The table lists the volume per atom and density of 13 crystals of space group C2/m, which we calculate with PET-OMAD-S in UPET.

| crystal | volume per atom (Å³) | density (g/cm³) |
|---|---|---|
| TaNbGa6 | 15.4 | 9.315 |
| NbWSi4 | 13.9 | 7.752 |
| Sc2BN3 | 10.1 | 3.894 |
| Ti4NbN5 | 9.5 | 6.173 |
| Ta2O5 | 18.1 | 5.784 |
| Pt4SiGe | 15.8 | 15.404 |
| Sn4TeSe2S | 26.7 | 6.157 |
| Al4RuOs | 13.7 | 8.052 |
| Zr4TeSeN4 | 15.7 | 6.651 |
| W3Si4Ge2 | 13.9 | 10.750 |
| Y6GaInN8 | 13.4 | 6.414 |
| CdSbS2Br | 23.9 | 5.253 |
| Ge8TeSe7 | 22.0 | 5.949 |

The largest value of the volume per atom belongs to Sn4TeSe2S (26.7 Å³) and the smallest to Ti4NbN5 (9.5 Å³). Comparing the density with the volume per atom, we see no consistent pattern. Density in g/cm³ is 1.6605 times the ratio of mean atomic mass, in u, to volume per atom, in Å³.